### Formation energy, mean nearest-neighbour distance and density of states near the Fermi level of crystals of space group P-6m2 that contain nitrogen

The table below holds the formation energy, mean nearest-neighbour distance and density of states near the Fermi level for 7 crystals of space group P-6m2 that contain nitrogen. All values are computed with r2SCAN in VASP 6.6.1.

| crystal | formation energy (eV/atom) | mean nearest-neighbour distance (Å) | DOS within 0.2 eV of the Fermi level (states/eV per atom) |
|---|---|---|---|
| Hf2TaNbN4 | -1.60 | 2.2206 | 0.338 |
| Hf2NbMoN4 | -1.32 | 2.2087 | 0.404 |
| Nb2MoCN2 | -0.79 | 2.1954 | 0.291 |
| Na2IN | -0.71 | 2.5411 | 0.329 |
| Cd3BiAs2N | 0.24 | 2.4677 | 0.164 |
| AlInSn4N2 | 0.39 | 2.5861 | 0.314 |
| Zr3NbN4 | -1.77 | 2.2538 | 0.373 |

The formation energy is highest for AlInSn4N2, at 0.39 eV/atom, and lowest for Zr3NbN4, at -1.77 eV/atom. The formation energy and the density of states near the Fermi level tend to run against each other: where the formation energy is higher, the density of states near the Fermi level is mostly lower. Against this tendency, the density of states near the Fermi level of Hf2NbMoN4 (0.404 states/eV per atom) is higher than that of Hf2TaNbN4 (0.338 states/eV per atom), although Hf2NbMoN4 has a higher formation energy (-1.32 eV/atom against -1.60 eV/atom). The mean formation energy comes to -1.37 eV/atom over the 4 crystals that contain niobium, and to -0.03 eV/atom over all others.